**Band gaps for crystals that contain barium**

Calculated values (PBE, Quantum ESPRESSO 7.5) of the band gaps are tabulated for 10 crystals that contain barium. The calculations used structures previously relaxed with PBEsol. The mean atomic mass requires no calculation beyond the formula.

| crystal | mean atomic mass (u) | band gap (eV) |
|---|---|---|
| Ba2LaCu3O7 (Pmmm) | 55.09 | 0.000 |
| Ba2TiNbO6 (P4/mmm) | 51.14 | 0.000 |
| Ba3SrRu2O9 (P-3m1) | 56.38 | 0.000 |
| Ba2SrCaTi4O12 (I4/mmm) | 39.29 | 1.860 |
| Ba2HfTiO6 (P4/mmm) | 59.70 | 1.871 |
| BaCaZr2O6 (P4/mmm) | 45.59 | 3.293 |
| Ba3Zr2HfO9 (Cmmm) | 61.13 | 3.359 |
| BaSrLi2Br6 (P4/mmm) | 71.83 | 3.360 |
| BaZr2PbO6 (Pmm2) | 62.30 | 3.416 |
| Ba2ZrHfO6 (I4/m) | 64.04 | 3.425 |

For Ba2SrCaTi4O12 and Ba2HfTiO6, the band gaps nearly coincide at 1.860 eV and 1.871 eV, whereas the mean atomic mass is 39.29 u for Ba2SrCaTi4O12 and 59.70 u for Ba2HfTiO6. Crystals with a larger band gap mostly have a higher mean atomic mass as well. BaCaZr2O6 and Ba3SrRu2O9 run against this. BaCaZr2O6 has the larger band gap (3.293 eV against 0.000 eV), but its mean atomic mass, 45.59 u, is lower than the 56.38 u of Ba3SrRu2O9. A mean band gap of 3.373 eV is found for the 4 crystals that contain zirconium, against 1.182 eV for the rest.